## Maximum atomic spin moment and density of states near the Fermi level in a set of point defects in crystals that contain iridium

The table below lists the maximum atomic spin moment and density of states near the Fermi level of 7 point defects in crystals that contain iridium, as calculated with LDA in SIESTA. All structures were first relaxed with PBEsol, and the calculations were then performed on them.

| crystal | crystal structure | defect | max. spin moment of an atom (μB) | DOS within 0.4 eV of the Fermi level (states/eV per atom) |
|---|---|---|---|---|
| Co3Ir2 | P-6m2 | 25% Ni | 1.6 | 1.322 |
| Co5Ir5Ru2 | P3m1 | 20% Pt | 1.7 | 1.218 |
| Co2Ir | P-3m1 | 25% Ni, −0.8% biaxial strain in the (0001) plane | 1.6 | 1.201 |
| IrO2 | P4_2/mnm | Fe-doped, cell of 24 atoms | 0.9 | 0.505 |
| Al4Co2NiIr | P4/mmm | Pd-doped, cell of 32 atoms | 0.0 | 0.471 |
| NbVIr2O8 | Pmmm | N-doped, cell of 24 atoms | 0.8 | 0.457 |
| CaIrO3 | Cmcm | B interstitial, cell of 31 atoms | 0.0 | 0.409 |

Averaged over the 3 crystals that contain oxygen, the maximum atomic spin moment is 0.6 μB. For the remaining crystals the mean is 1.2 μB. On the whole, the crystals with the higher density of states near the Fermi level are also those with the larger maximum atomic spin moment. Not every pair follows this pattern. For Co3Ir2 with 25% Ni the density of states near the Fermi level is 1.322 states/eV per atom and for Co5Ir5Ru2 with 20% Pt it is 1.218 states/eV per atom, so Co3Ir2 with 25% Ni has the higher density of states near the Fermi level, yet the maximum atomic spin moment of Co3Ir2 with 25% Ni, 1.6 μB, is smaller than the 1.7 μB of Co5Ir5Ru2 with 20% Pt.